Summary of elastic constant C13 and maximum zone-centre phonon frequency without LO shift for crystals of three elements

For 7 crystals of three elements, the elastic constant C13 and maximum zone-centre phonon frequency without LO shift were calculated in UPET with PET-OMAD-S, and the table collects the results.

```json
[
  {"crystal": "CaCrS4 (I4_1/amd)", "C13 (GPa)": 23, "max. phonon at Γ, no LO shift (cm⁻¹)": 538.3},
  {"crystal": "LiCdSn (P6_3/mmc)", "C13 (GPa)": 27, "max. phonon at Γ, no LO shift (cm⁻¹)": 321.6},
  {"crystal": "LiZn2Al2 (P4/nmm)", "C13 (GPa)": 39, "max. phonon at Γ, no LO shift (cm⁻¹)": 351.3},
  {"crystal": "Hf3Ti2Si3 (P6_3/mcm)", "C13 (GPa)": 46, "max. phonon at Γ, no LO shift (cm⁻¹)": 359.6},
  {"crystal": "ZnSiN2 (R-3m)", "C13 (GPa)": 113, "max. phonon at Γ, no LO shift (cm⁻¹)": 733.0},
  {"crystal": "Zr5SiN8 (R-3m)", "C13 (GPa)": 144, "max. phonon at Γ, no LO shift (cm⁻¹)": 802.9},
  {"crystal": "Ta5NbC6 (P-3m1)", "C13 (GPa)": 229, "max. phonon at Γ, no LO shift (cm⁻¹)": 695.9}
]
```

At the top of the range in maximum zone-centre phonon frequency without LO shift stood Zr5SiN8 with 802.9 cm⁻¹, and at the bottom LiCdSn with 321.6 cm⁻¹. Where the elastic constant C13 was higher, the maximum zone-centre phonon frequency without LO shift was usually higher too. This did not hold for LiZn2Al2 and CaCrS4. LiZn2Al2 had a higher elastic constant C13 (39 GPa, against 23 GPa for CaCrS4), and yet its maximum zone-centre phonon frequency without LO shift was lower: 351.3 cm⁻¹ against 538.3 cm⁻¹.